This table contains calculated values of Young's modulus, transverse speed of sound and volume per atom for 17 crystals that contain niobium. The calculations used MACE-MPA-0 and were carried out in MACE.

```
crystal	Young's modulus (GPa)	transverse speed of sound (km/s)	volume per atom (Å³)
TiNbC2 (P4/mmm)	483.12	5.57	10.801
Ti3Nb2C2N3 (R3m)	402.26	4.99	10.324
NbAlO4 (Pbcn)	239.17	4.33	10.464
NbFeO4 (Cmmm)	225.03	4.10	11.544
TaNbP2 (Pc)	307.80	3.68	15.495
TiNb2MnP2 (Pmn2_1)	230.78	3.61	14.118
TiNbW2C4 (Pmm2)	370.82	3.59	10.690
Ba2HfNbO6 (P4/mmm)	207.31	3.34	14.628
NbCrN2 (R-3m)	224.52	3.33	9.700
HfNbO4 (P2_1/c)	195.33	3.13	12.537
NbCo2Mo (Cmmm)	211.15	2.90	13.653
NbBiO4 (Cmmm)	154.07	2.89	14.704
TiTaNbRu9 (P4mm)	247.94	2.84	14.791
TaNbC2 (Cm)	232.50	2.83	11.728
TiTaNb2Re4 (P2/m)	305.91	2.77	16.000
HfNbSiC (R3m)	173.65	2.76	14.974
TaNbRe2 (C2/m)	328.21	2.74	16.284
```

On the whole, transverse speed of sound decreases as volume per atom increases. Entries with a larger volume per atom mostly show a lower transverse speed of sound. TaNbP2 and TaNbC2 deviate from this tendency. TaNbP2 has the larger volume per atom of the two (15.495 Å³ against 11.728 Å³), yet its transverse speed of sound is higher than that of TaNbC2 (3.68 km/s against 2.83 km/s). Mean volume per atom: 14.860 Å³ for the 5 crystals that contain tantalum, 12.345 Å³ for the remaining crystals. The largest volume per atom in the table belongs to TaNbRe2 (16.284 Å³), the smallest to NbCrN2 (9.700 Å³).